Calculated values only: net spin moments per atom of 13 crystals of space group F-43m, obtained with the unnamed plane-wave code at the HSE06 level. Relaxation of the structures was done separately, with PBEsol, before the runs listed here. Unlike the other columns, the mean atomic mass needs no calculation, only the formula.

```
crystal     net moment per atom (μB)  mean atomic mass (u)
TiNi4GeO8                        0.6                  34.5
MnAlFeAu                         1.4                  83.7
GaMo4Se8                         0.1                  83.5
KEuHfCrO6                        0.8                  51.8
Cr4InAuSe8                       0.9                  82.3
MnAlFeNi                         1.0                  49.1
KEuHfWO6                         0.6                  64.9
ZnCdNi4O8                        0.3                  38.6
NbMnTlCo                         1.0                 102.8
BaSrFeBiO6                       0.3                  58.6
MnCoRhGe                         1.3                  72.4
MnFe2O4                          1.4                  32.9
TiNi4PbO8                        0.6                  44.1
```

For these entries, net spin moment per atom and mean atomic mass appear unrelated. Splitting the table, the 5 crystals that contain manganese give a mean net spin moment per atom of 1.2 μB, and the remaining ones 0.5 μB.